# Calculated outward shift of the neighbours and density of states near the Fermi level for tantalum vacancies

Here 6 tantalum vacancies appear with their outward shift of the neighbours and density of states near the Fermi level, each computed with r2SCAN+rVV10 using the unnamed plane-wave code.

```
crystal   crystal structure                                                defect  mean outward shift of neighbours (Å)  DOS within 0.4 eV of the Fermi level (states/eV per atom)
Ta4Co3               P6/mmm           Ta vacancy (15-fold site), cell of 27 atoms                                 0.016                                                        0.9
TaS2                    R3m            Ta vacancy (site 1 of 2), cell of 23 atoms                                -0.061                                                        0.5
Ta3Nb                 Fm-3m  Ta vacancy (next to 4 Nb and 4 Ta), cell of 31 atoms                                -0.172                                                        1.1
TaNb4N5               P-6m2                          Ta vacancy, cell of 39 atoms                                 0.073                                                        0.2
TaWSe2S2               P3m1                          Ta vacancy, cell of 23 atoms                                 0.043                                                        0.2
TaSn2                I4/mcm                          Ta vacancy, cell of 23 atoms                                -0.003                                                        0.6
```

Crystals with a larger outward shift of the neighbours mostly have a lower density of states near the Fermi level. Compare the Ta vacancy in Ta4Co3 with the Ta vacancy in TaS2: the Ta vacancy in Ta4Co3 has the larger outward shift of the neighbours (0.016 Å versus -0.061 Å) but the higher density of states near the Fermi level (0.9 states/eV per atom versus 0.5 states/eV per atom).